## Computed density and mean nearest-neighbour distance of crystals that contain indium

The following density and mean nearest-neighbour distance of 16 crystals that contain indium were calculated with SIESTA at the LDA level. The mean atomic mass is not a calculated result but follows from the formula.

```
crystal              mean atomic mass (u)  density (g/cm³)  mean nearest-neighbour distance (Å)
KIn6Au4 (P-6m2)                     137.8           10.370                                 2.85
InAuSe2 (R-3m)                      117.4            9.008                                 2.77
Mg2In2HgBi (Pm)                     114.6            8.173                                 2.97
InCuAgSn (Pmn2_1)                   101.2            8.718                                 2.67
In4SbAsP2 (Pmm2)                     89.7            5.374                                 2.59
In3As2P (C222)                       87.5            5.395                                 2.58
InBi2SbS6 (R3m)                      84.7            6.010                                 2.71
GaInAs2 (P4/mmm)                     83.6            6.728                                 2.74
In4AsN3 (Cm)                         72.0            6.630                                 2.22
Ga2In2AsP3 (R3m)                     67.1            4.819                                 2.44
YIn3N4 (Pm-3m)                       61.2            7.882                                 2.34
Al2GaInP4 (Amm2)                     45.3            3.541                                 2.37
In2Ge2O7 (C2/m)                      44.3            5.737                                 1.83
Al2Ga3InP3N3 (P31m)                  42.7            4.554                                 2.07
Al2InN3 (Immm)                       35.1            6.024                                 2.04
InH2F (P4/mmm)                       34.0            3.772                                 1.94
```

Among these crystals, the highest density belongs to KIn6Au4 and the lowest density to Al2GaInP4. The mean atomic mass tends to follow the density: a higher density usually comes with a higher mean atomic mass.

Compare YIn3N4 with In4SbAsP2: the density is 7.882 g/cm³ against 5.374 g/cm³, while the mean atomic mass is 61.2 u against 89.7 u, so the mean atomic mass of YIn3N4 is lower despite its higher density. In4SbAsP2 is less dense than YIn3N4 although its atoms are heavier. They take up more room, with a volume per atom of 27.73 Å³ against 12.89 Å³, and since density is mean atomic mass divided by volume per atom, this accounts for the difference. Al2InN3 and Ga2In2AsP3 likewise break the trend. The density of Al2InN3 is higher, at 6.024 g/cm³ compared with 4.819 g/cm³, whereas its mean atomic mass is lower: 35.1 u against 67.1 u for Ga2In2AsP3. Despite heavier atoms, Ga2In2AsP3 has the lower density. The reason is the volume per atom: 23.13 Å³ for Ga2In2AsP3 against 9.69 Å³ for Al2InN3. Density is the mean atomic mass divided by that volume. The 5 crystals that contain phosphorus have a mean density of 4.737 g/cm³, the others one of 7.187 g/cm³. With LDA, calculated volumes tend to be slightly too small. The densities are correspondingly slightly too high. These results do not tell whether each crystal can be prepared, and some of the structures exist only on paper.